# Lattice thermal conductivity at 300 K, elastic constant C12, elastic constant C44 and Young's modulus for a set of crystals that contain arsenic

This table covers 10 crystals that contain arsenic. The columns give lattice thermal conductivity at 300 K, elastic constant C12, elastic constant C44 and Young's modulus, calculated with PET-MAD-S 1.6+D3(BJ) using UPET.

| crystal | structure | lattice thermal conductivity at 300 K (W/(m K)) | C12 (GPa) | C44 (GPa) | Young's modulus (GPa) |
|---|---|---|---|---|---|
| AlAs | zinc blende | 91 | 52.6 | 52.9 | 100.90 |
| Al6As5P | P3m1 | 61 | 50.1 | 33.2 | 104.41 |
| AlGa4As5 | R3m | 32 | 39.3 | 35.9 | 102.02 |
| Ga6As5P | P3m1 | 30 | 45.3 | 34.8 | 105.89 |
| In6As5P | P3m1 | 21 | 45.7 | 22.1 | 69.36 |
| In4SbAs3 | P-43m | 13 | 44.1 | 30.8 | 59.14 |
| CaAlAsO | P6_3mc | 10 | 48.6 | 48.5 | 119.04 |
| GaAsS4 | I-4 | 6 | 5.1 | 30.1 | 42.21 |
| AsTeI | P3m1 | 4 | 17.0 | 10.9 | 35.78 |
| InAsS4 | I-4 | 3 | 8.8 | 20.7 | 31.35 |

The highest lattice thermal conductivity at 300 K belongs to AlAs. The lowest belongs to InAsS4. Crystals with a higher elastic constant C12 mostly have a higher lattice thermal conductivity at 300 K as well. CaAlAsO and AlGa4As5 go against the tendency. The elastic constant C12 is higher for CaAlAsO, at 48.6 GPa against 39.3 GPa. Its lattice thermal conductivity at 300 K is still lower, at 10 W/(m K) against 32 W/(m K). Averaged over the 4 crystals that contain aluminium, the lattice thermal conductivity at 300 K is 48 W/(m K). The remaining crystals give 13 W/(m K).